## Band gap and density across crystals that contain lithium

Unnamed-code calculations with PBE give the band gap and density of the 16 crystals that contain lithium listed here. Band gaps from PBE are usually smaller than measured ones. Such calculations do not show whether all of these crystals can be made, and some exist only on paper.

```
crystal               band gap (eV)  density (g/cm³)
LiIn2Ag2 (R-3m)                0.00             7.42
LiAgO (half-Heusler)           0.00             5.49
LiTiPbH6 (P4/nmm)              0.00             4.23
Li2AgGe (R-3m)                 0.00             5.17
Li2PdPt2SN8 (C2/m)             0.00             7.04
Li4GaNi5 (P4/m)                0.00             5.71
Li4CuAgAs2 (R3m)               0.00             4.94
Li2Zn2GaSb (Pm)                0.00             5.00
Li2VCoP2 (P-4m2)               0.00             3.64
LiCoO2 (R-3m)                  1.04             4.95
NaLi2Cu3Cl6 (P31m)             1.27             2.83
Li3PSe2S2 (Fmm2)               1.80             2.61
Li7BiO6 (R3)                   1.97             4.13
Li2GaInO4 (P-3m1)              2.05             4.35
Li2MnF6 (P4_2/mnm)             2.43             3.14
Li2ZrF6 (P-31m)                6.76             3.49
```

The density is highest for LiIn2Ag2, at 7.42 g/cm³, and lowest for Li3PSe2S2, at 2.61 g/cm³. Density and band gap tend to move in opposite directions across the table.

One departure: LiCoO2 exceeds Li2VCoP2 in density (4.95 g/cm³ against 3.64 g/cm³), while its band gap of 1.04 eV is larger than the 0.00 eV of Li2VCoP2. Li2GaInO4 likewise departs from the trend relative to NaLi2Cu3Cl6, combining a higher density (4.35 g/cm³ vs. 2.83 g/cm³) with a larger band gap (2.05 eV vs. 1.27 eV).